Below are calculated values of volume per atom and density for 9 crystals that contain oxygen. The calculations used PET-OMat-S in UPET 0.3.1. The mean atomic mass needs no calculation. The formula fixes it.

<table>
<tr><th>crystal</th><th>volume per atom (Å³)</th><th>mean atomic mass (u)</th><th>density (g/cm³)</th></tr>
<tr><td>TaNbZnO6 (P4_2nm)</td><td>11.949</td><td>48</td><td>6.72</td></tr>
<tr><td>MoSO (half-Heusler)</td><td>14.386</td><td>48</td><td>5.54</td></tr>
<tr><td>ReMoO6 (P42_12)</td><td>13.830</td><td>47</td><td>5.68</td></tr>
<tr><td>Ba3NbGa3Si2O14 (P321)</td><td>14.871</td><td>43</td><td>4.83</td></tr>
<tr><td>Na2TaNbO6 (R-3)</td><td>12.306</td><td>42</td><td>5.61</td></tr>
<tr><td>TiNb3O8 (Immm)</td><td>11.901</td><td>38</td><td>5.29</td></tr>
<tr><td>CdCO3 (R-3c)</td><td>12.069</td><td>34</td><td>4.74</td></tr>
<tr><td>Sc2CrFeO6 (R3)</td><td>11.117</td><td>29</td><td>4.39</td></tr>
<tr><td>Al3GaO6 (R3)</td><td>9.073</td><td>25</td><td>4.51</td></tr>
</table>

The volume per atom ranges from 9.073 Å³ for Al3GaO6 to 14.871 Å³ for Ba3NbGa3Si2O14. Where the mean atomic mass is higher, the volume per atom is mostly larger too. TaNbZnO6 and Ba3NbGa3Si2O14 do not fit the tendency. The mean atomic mass is 48 u for TaNbZnO6 and 43 u for Ba3NbGa3Si2O14. The volume per atom is 11.949 Å³ for TaNbZnO6 and 14.871 Å³ for Ba3NbGa3Si2O14, so the volume per atom of TaNbZnO6 is smaller. Some of these crystals exist only on paper. The calculations do not tell which of them can be made.